This table gives calculated values, not measured ones: the ionisation energy and mean nearest-neighbour distance of 9 single layers that contain chlorine, obtained with PBEsol in VASP.

```
crystal	ionisation energy (eV)	mean nearest-neighbour distance (Å)
Zr3Cl4F2	4.0	2.39
As4Se4I2BrCl	5.4	2.56
BiCl3	7.7	2.72
TiMnCl6	6.2	2.36
CuCl2	6.4	2.26
In4Br3Cl	4.7	2.92
MgCdCl4	7.9	2.53
CdCl2	7.9	2.63
ScFeCl6	7.3	2.39
```

We find no clear link between the mean nearest-neighbour distance and the ionisation energy in this set.